Table of maximum shift of a host atom and outward shift of the neighbours, nickel vacancies

The table lists maximum shift of a host atom and outward shift of the neighbours for 10 nickel vacancies. All values were calculated with PET-OMat-S in UPET.

| crystal | crystal structure | defect | max. shift of a host atom (Å) | mean outward shift of neighbours (Å) |
|---|---|---|---|---|
| NiP2O6 | C2/c | Ni vacancy (site 2 of 2), cell of 35 atoms | 0.28 | 0.145 |
| NiF2 | P4_2/mnm | Ni vacancy, cell of 23 atoms | 0.17 | 0.142 |
| NiN2O6 | Pa-3 | Ni vacancy, cell of 35 atoms | 0.13 | 0.127 |
| Al4Ni | I4/m | Ni vacancy, cell of 29 atoms | 0.12 | −0.001 |
| MnCoNi6 | P4/mmm | Ni vacancy (next to 4 Mn and 8 Ni), cell of 31 atoms | 0.08 | −0.020 |
| FeNi | Fmmm | Ni vacancy (next to 7 Fe and 5 Ni), cell of 31 atoms | 0.09 | −0.030 |
| Fe2CoNi5 | Pmmm | Ni vacancy (site 4 of 4), cell of 31 atoms | 0.05 | −0.030 |
| FeNi6Pt | P4/mmm | Ni vacancy (next to 4 Fe and 8 Ni), cell of 31 atoms | 0.04 | −0.031 |
| FeCoNi6 | P4/mmm | Ni vacancy (next to 4 Co and 8 Ni), cell of 31 atoms | 0.05 | −0.032 |
| Fe3Ni | Fm-3m | Ni vacancy, cell of 31 atoms | 0.11 | −0.108 |

The Ni vacancy in NiP2O6 has the largest outward shift of the neighbours in the table, 0.145 Å. The smallest outward shift of the neighbours belongs to the Ni vacancy in Fe3Ni, with −0.108 Å. Sorted by maximum shift of a host atom, the crystals show a mostly rising outward shift of the neighbours. A crystal with a larger maximum shift of a host atom usually has a larger outward shift of the neighbours. Compare the Ni vacancy in Fe3Ni and the Ni vacancy in Fe2CoNi5. For the Ni vacancy in Fe3Ni, the maximum shift of a host atom is 0.11 Å, for the Ni vacancy in Fe2CoNi5 it is 0.05 Å. So the maximum shift of a host atom of the Ni vacancy in Fe3Ni is larger. But the outward shift of the neighbours of the Ni vacancy in Fe3Ni, −0.108 Å, is smaller than that of the Ni vacancy in Fe2CoNi5, −0.030 Å.